Listed below are the elastic constant C44 and Poisson's ratio of 8 crystals that contain copper. All values were calculated at the MACE-MPA-0 level, with MACE used throughout.

| crystal | C44 (GPa) | Poisson's ratio |
|---|---|---|
| ZrTiCu2 (P4/mmm) | 50.57 | 0.3804 |
| Cu2Ir (I4/mmm) | 98.54 | 0.3628 |
| Ti3Ta2CuRu4 (P4mm) | 68.17 | 0.3418 |
| Ti2CuRu (P4/mmm) | 63.85 | 0.3291 |
| AlCoCu (P3m1) | 58.21 | 0.3203 |
| Co2NiCu3 (P-3m1) | 50.20 | 0.3167 |
| Ga3CuP2S2 (P-4m2) | 42.15 | 0.3042 |
| Co7Cu (P4/mmm) | 134.11 | 0.2892 |

Of all entries, ZrTiCu2 has the highest Poisson's ratio and Co7Cu the lowest, with 0.3804 and 0.2892 respectively. The elastic constant C44 and the Poisson's ratio appear to be unrelated within this set.